The table below lists the mean nearest-neighbour distance and surface energy of 13 films with (001) faces, as calculated with PBE in GPAW.

```
crystal        crystal structure    film  mean nearest-neighbour distance (Å)  surface energy (J/m²)
SrCaGe(001)                 Pnma   4.6 Å                               2.9964                    0.5
Sc2AlAs3(001)               Immm  17.2 Å                               2.6474                    1.1
TiGe2O6(001)                  C2  17.6 Å                               1.7783                    0.4
Au2Pd(001)                I4/mmm  17.8 Å                               2.8383                    0.9
Pd(001)                      fcc   9.8 Å                               2.7700                    1.5
Ta4C5(001)                  I4/m   4.4 Å                               2.0590                    1.5
AlNi(001)                   Pmmn  15.3 Å                               2.4546                    1.2
CoGe(001)                  P2_13   7.0 Å                               2.3598                    1.3
GeSnO4(001)                 P2/c   7.6 Å                               1.9009                    1.4
W5Mo2(001)                  C2/m  10.5 Å                               2.6441                    3.4
NiSi(001)                   Pmmn   9.4 Å                               2.3032                    1.5
Al2CuAg2(001)               C2/m   9.3 Å                               2.6543                    1.0
WGe2(001)                 I4/mmm   8.3 Å                               2.6918                    1.4
```

W5Mo2(001) shows the highest surface energy in the table (3.4 J/m²), while the lowest belongs to TiGe2O6(001) (0.4 J/m²). The surface energy does not follow the mean nearest-neighbour distance in any evident way here.